The table below lists the distance to the site's neighbours and change in volume per atom of 15 chromium-doped crystals. All values were calculated with SevenNet-l3i5 in SevenNet.

```
crystal     crystal structure                                                               defect  mean distance to neighbours (Å)  change in volume (%)
NiF2                 P4_2/mnm                                           Cr-doped, cell of 24 atoms                            1.971                  0.15
MnPbO4                   Cmmm  Cr-doped, −1.2% biaxial strain in the (001) plane, cell of 24 atoms                            1.985                 -0.13
WSiC2                    P3m1                                           Cr-doped, cell of 32 atoms                            2.039                 -0.62
BaSrHfTaO6              F-43m                                           Cr-doped, cell of 40 atoms                            2.060                 -0.59
InGaZnO4                  R3m                                           Cr-doped, cell of 28 atoms                            2.084                 -2.33
MoN                    P6_3mc                                           Cr-doped, cell of 32 atoms                            2.125                 -1.17
TaMo3N4                 P-3m1                                           Cr-doped, cell of 32 atoms                            2.151                 -1.13
CoSi2                fluorite                                           Cr-doped, cell of 24 atoms                            2.358                  0.48
CoCu2SnS4               I-42m                                           Cr-doped, cell of 32 atoms                            2.365                  0.92
Nb3B2                  P4/mbm                                           Cr-doped, cell of 30 atoms                            2.430                 -1.18
Fe2CoNi5                 Pmmm                                           Cr-doped, cell of 32 atoms                            2.476                 -0.04
MnFeCoNi5              P4/mmm                                           Cr-doped, cell of 32 atoms                            2.491                 -0.22
WMoSi4               I4_1/amd                                           Cr-doped, cell of 24 atoms                            2.590                 -0.87
W3Mo4                     R3m                                           Cr-doped, cell of 28 atoms                            2.686                 -0.87
W3Mo2                  I4/mmm                                           Cr-doped, cell of 25 atoms                            2.687                 -0.95
```

For this set of crystals, the distance to the site's neighbours does not follow the change in volume per atom in any obvious way. Of all the crystals listed, Cr-doped CoCu2SnS4 has the largest change in volume per atom, at 0.92 %. The smallest value belongs to Cr-doped InGaZnO4, at -2.33 %.